For 8 films with (110) faces that contain strontium, we calculated work function and surface energy with PBEsol as implemented in Quantum ESPRESSO 7.5, and the results are collected below.

| crystal | crystal structure | film | work function (eV) | surface energy (J/m²) |
|---|---|---|---|---|
| SrSnP(110) | P4/nmm | 9.2 Å | 3.530 | 0.44 |
| BaSrCa8(110) | P4/m | 18.6 Å | 2.764 | 0.57 |
| Sr(110) | bcc | 16.5 Å | 2.550 | 0.40 |
| Ba3Sr(110) | Fm-3m | 6.8 Å | 2.477 | 0.36 |
| SrB6(110) | Pm-3m | 8.8 Å | 4.919 | 3.05 |
| SrLi4N2(110) | I4_1/amd | 6.7 Å | 3.097 | 1.45 |
| SrCu2N2(110) | P2/m | 5.0 Å | 2.650 | 0.21 |
| SrSi2(110) | I4_1/amd | 6.2 Å | 3.379 | 0.79 |

Looking at the work function, SrB6(110) sits at the top with 4.919 eV, while Ba3Sr(110) is at the bottom with 2.477 eV. If you compare crystals two at a time, the one with the larger work function mostly also has the higher surface energy. Look at SrSnP(110) and SrLi4N2(110) to see that the rule is not strict: SrSnP(110) has a larger work function (3.530 eV against 3.097 eV), but a lower surface energy (0.44 J/m² against 1.45 J/m²).